We ran PBEsol calculations in SIESTA for 13 crystals that contain chlorine. The table gives the resulting transverse speed of sound, density, volume per atom and minimum direct gap for each of them.

\begin{tabular}{lrrrr}
\hline
crystal & transverse speed of sound (km/s) & density (g/cm³) & volume per atom (Å³) & minimum direct gap (eV) \\
\hline
KCl (rock salt) & 2.23 & 2.0 & 30.60 & 5.17 \\
NaCl (rock salt) & 2.64 & 2.2 & 22.19 & 5.08 \\
BaNa4S2Cl2 (P4/mmm) & 1.78 & 2.3 & 29.51 & 2.44 \\
Na6Se2ClO8F (Fm-3m) & 2.89 & 2.8 & 15.72 & 3.37 \\
Li4AgCl5 (I4/mmm) & 2.45 & 2.9 & 17.81 & 4.06 \\
Cs2NaYCl6 (Fm-3m) & 1.96 & 3.3 & 30.00 & 4.96 \\
Li2AgCl3 (Immm) & 2.22 & 3.5 & 18.25 & 3.63 \\
K2PtCl6 (Fm-3m) & 1.67 & 3.6 & 24.98 & 1.53 \\
Cs3As2Cl9 (P-3m1) & 1.79 & 3.7 & 28.09 & 2.27 \\
Cs2YAgCl6 (Fm-3m) & 1.71 & 3.8 & 29.55 & 4.13 \\
CuCl (rock salt) & 1.64 & 5.2 & 15.76 & 2.11 \\
AgCl (rock salt) & 1.13 & 5.8 & 20.42 & 3.20 \\
Ag2BrCl (R-3m) & 1.15 & 6.3 & 21.69 & 0.81 \\
\hline
\end{tabular}

Na6Se2ClO8F has the highest transverse speed of sound of all entries (2.89 km/s), while AgCl has the lowest (1.13 km/s). On the whole, a higher transverse speed of sound tends to come with a lower density.

An exception: Na6Se2ClO8F has a transverse speed of sound of 2.89 km/s and KCl one of 2.23 km/s, so the transverse speed of sound of Na6Se2ClO8F is higher. Even so, the density of Na6Se2ClO8F (2.8 g/cm³) is higher than that of KCl (2.0 g/cm³). Among the entries, 4 crystals contain sodium. Their transverse speed of sound averages 2.32 km/s, and that of the other crystals 1.78 km/s.